# Calculated values of defect formation energy, maximum shift of a host atom and outward shift of the neighbours for point defects in crystals that contain antimony

We calculated the defect formation energy, maximum shift of a host atom and outward shift of the neighbours of 16 point defects in crystals that contain antimony with SevenNet-l3i5+D3(BJ) in SevenNet 0.13.0. The table reports the results.

| crystal | crystal structure | defect | defect formation energy (eV) | max. shift of a host atom (Å) | mean outward shift of neighbours (Å) |
|---|---|---|---|---|---|
| Al4GaSb2As3 | R3m | As-on-Al antisite (site 2 of 4), cell of 30 atoms | 1.421 | 0.06 | 0.051 |
| Sb2Te2Se | Cm | Te-on-Se antisite (6-fold site), cell of 30 atoms | 0.357 | 0.11 | 0.093 |
| BiSb3Se6 | R3m | Bi-on-Se antisite (site 6 of 6), cell of 30 atoms | 1.569 | 0.12 | 0.077 |
| Ga3SbAs2 | Imm2 | Sb-on-As antisite, cell of 30 atoms | 0.528 | 0.13 | 0.125 |
| Sb6Te5Se4 | Cm | Sb-on-Te antisite (site 4 of 5), cell of 30 atoms | 0.438 | 0.13 | −0.083 |
| SbAsTe2S | – | S vacancy, sheet, cell of 34 atoms | 0.691 | 0.16 | 0.073 |
| GaInSbAs | R3m | Sb-on-As antisite, cell of 28 atoms | 0.424 | 0.17 | 0.127 |
| BiSb3Te4Se2 | R3m | Sb vacancy (site 3 of 3), cell of 29 atoms | 1.213 | 0.17 | −0.037 |
| SbSeI | Pnma | I-on-Se antisite, cell of 36 atoms | −0.008 | 0.21 | 0.196 |
| Bi3Sb3Te4Se2 | P3m1 | Sb vacancy (site 1 of 3), cell of 35 atoms | 0.860 | 0.22 | 0.098 |
| BiSb3Te3S3 | R3m | Te vacancy (next to 3 Sb), cell of 29 atoms | 0.947 | 0.27 | −0.203 |
| BiSbTe2Se | Cm | Sb vacancy (next to 4 Se and 2 Te), cell of 29 atoms | 1.161 | 0.37 | 0.107 |
| Sb4Te3Se3 | Pm | Te vacancy (site 1 of 6), cell of 39 atoms | 1.325 | 0.58 | −0.209 |
| In3SbAs2 | P3m1 | As vacancy (site 2 of 4), cell of 35 atoms | 1.931 | 0.99 | −0.477 |
| Ga4In2SbAs5 | P3m1 | As vacancy (site 1 of 5), cell of 35 atoms | 2.719 | 1.16 | −0.415 |
| Al2SbAs | R3m | As vacancy, cell of 27 atoms | 2.855 | 1.50 | −0.494 |

Among these crystals, the I-on-Se antisite in SbSeI reaches the largest outward shift of the neighbours. The crystal with the smallest outward shift of the neighbours is the As vacancy in Al2SbAs. The outward shift of the neighbours mostly falls as the defect formation energy rises. The Bi-on-Se antisite in BiSb3Se6 and the Te vacancy in BiSb3Te3S3 form an exception. The defect formation energy of the Bi-on-Se antisite in BiSb3Se6 (1.569 eV) is higher than that of the Te vacancy in BiSb3Te3S3 (0.947 eV). Even so, the outward shift of the neighbours of the Bi-on-Se antisite in BiSb3Se6 (0.077 Å) is larger than that of the Te vacancy in BiSb3Te3S3 (−0.203 Å). A further exception appears when the Sb vacancy in BiSbTe2Se is compared with the Sb-on-Te antisite in Sb6Te5Se4. Here the Sb vacancy in BiSbTe2Se shows the higher defect formation energy (1.161 eV against 0.438 eV). Yet its outward shift of the neighbours of 0.107 Å is larger than the −0.083 Å found for the Sb-on-Te antisite in Sb6Te5Se4.

All defects considered here carry no charge. Their energies are given for exchange of atoms with the pure elements.